Using VASP with PBE, the density and mean nearest-neighbour distance were calculated for 9 crystals of space group P2_1/m, and the table below presents them side by side.

\begin{tabular}{lrr}
\hline
crystal & density (g/cm³) & mean nearest-neighbour distance (Å) \\
\hline
Hf2VC3 & 10.8 & 2.195 \\
NbNi6Mo & 9.3 & 2.511 \\
LaLuO3 & 8.2 & 2.242 \\
TiCo2MoSi2 & 6.9 & 2.370 \\
ZrHfSe4 & 6.9 & 2.708 \\
LaLuSe3 & 6.1 & 2.817 \\
HfSiGeN4 & 6.0 & 1.824 \\
LaLuS3 & 5.5 & 2.737 \\
WMoO6 & 5.4 & 1.822 \\
\hline
\end{tabular}

Comparing the mean nearest-neighbour distance with the density across the table, we find no consistent pattern connecting them. The two ends of the table in density are Hf2VC3, with 10.8 g/cm³, and WMoO6, with 5.4 g/cm³, the former having the highest density and the latter the lowest density. No simple group trend appears in LaLuO3 8.2 g/cm³, LaLuS3 5.5 g/cm³, LaLuSe3 6.1 g/cm³: as one element moves down its group, the density goes up at some steps and down at others.